Point defects in crystals that contain sulfur: defect formation energy and gap between filled and empty levels

The values in the table come from PBE calculations in Quantum ESPRESSO and give the defect formation energy and gap between filled and empty levels of 7 point defects in crystals that contain sulfur.

\begin{tabular}{lrrrr}
\hline
crystal & crystal structure & defect & defect formation energy (eV) & gap between filled and empty levels (eV) \\
\hline
CsLiH4SO5 & Cm & O vacancy (site 1 of 4), cell of 23 atoms & 3.5 & 4.37 \\
SnPb2SeS2 & P3m1 & S-on-Pb antisite (next to 3 S and 3 Se), cell of 24 atoms & 2.3 & 0.29 \\
Zn2SeS & R3m & Zn-on-S antisite, cell of 28 atoms & 4.5 & 0.20 \\
PdS & P4\_2/m & Pd vacancy (site 2 of 3), cell of 31 atoms & 2.2 & 0.00 \\
BaS & rock salt & Li interstitial, cell of 33 atoms & 0.5 & 0.00 \\
LiYS2 & R-3m & Li vacancy, cell of 27 atoms & 3.4 & 0.00 \\
Zn2Cd4SeS5 & Cm & H interstitial, cell of 25 atoms & 1.8 & 0.00 \\
\hline
\end{tabular}

The defect formation energy is highest for the Zn-on-S antisite in Zn2SeS, at 4.5 eV, and lowest for the Li interstitial in BaS, at 0.5 eV. The table shows a general tendency for the gap between filled and empty levels to increase along with the defect formation energy, although not in every case. The tendency does not hold for the Zn-on-S antisite in Zn2SeS and the O vacancy in CsLiH4SO5. With 4.5 eV against 3.5 eV, the Zn-on-S antisite in Zn2SeS has the higher defect formation energy, yet its gap between filled and empty levels is smaller: 0.20 eV against 4.37 eV. Each defect is neutral, and its energy counts the atoms it adds or removes against the pure elements.